## Calculated density of states near the Fermi level, work function and surface energy for films with (100) faces

Each row gives one of 19 films with (100) faces, with the density of states near the Fermi level, work function and surface energy calculated with PBE in GPAW.

| crystal | crystal structure | film | DOS within 0.2 eV of the Fermi level (states/eV per atom) | work function (eV) | surface energy (J/m²) |
|---|---|---|---|---|---|
| Co3Ag(100) | I4/mmm | 3.7 Å | 1.09 | 4.47 | 1.425 |
| Pt3W(100) | I4/mmm | 3.9 Å | 0.96 | 5.53 | 2.199 |
| FeCoPd(100) | I4mm | 4.2 Å | 0.94 | 4.33 | 1.838 |
| Nb2GeSe(100) | Imm2 | 6.9 Å | 0.88 | 4.34 | 1.768 |
| GaNi2As(100) | Pmn2_1 | 3.5 Å | 0.87 | 4.52 | 1.016 |
| ZrBrCl(100) | P4/nmm | 7.0 Å | 0.84 | 3.27 | 0.046 |
| Ni2PI(100) | Pmn2_1 | 5.2 Å | 0.77 | 5.24 | 0.249 |
| GaNi2Bi(100) | Pmn2_1 | 6.1 Å | 0.73 | 4.42 | 0.928 |
| BaZn2Ga2(100) | P4/nmm | 9.0 Å | 0.67 | 3.39 | 0.717 |
| CaMnSi(100) | P4/nmm | 7.9 Å | 0.57 | 3.26 | 1.162 |
| KMnP(100) | P4/nmm | 3.8 Å | 0.56 | 3.29 | 0.654 |
| Li2Mg(100) | Cmcm | 9.8 Å | 0.54 | 3.50 | 0.587 |
| Co2MoB4(100) | Immm | 7.6 Å | 0.53 | 5.19 | 3.023 |
| AlIn6(100) | C2/m | 5.8 Å | 0.53 | 3.93 | 0.334 |
| PdSe2(100) | Pa-3 | 12.4 Å | 0.46 | 4.93 | 0.209 |
| CoPdSi2(100) | P2_1 | 9.3 Å | 0.46 | 4.59 | 0.828 |
| Cu2AuPdSn2(100) | I4mm | 4.0 Å | 0.45 | 4.31 | 0.838 |
| Au9HgSn2(100) | C2 | 8.8 Å | 0.31 | 4.48 | 0.443 |
| Na2Au3(100) | Immm | 9.5 Å | 0.19 | 3.86 | 0.531 |

The work function does not follow the surface energy in any clear way here. Pt3W(100) has the largest work function in the table (5.53 eV). The smallest belongs to CaMnSi(100) (3.26 eV).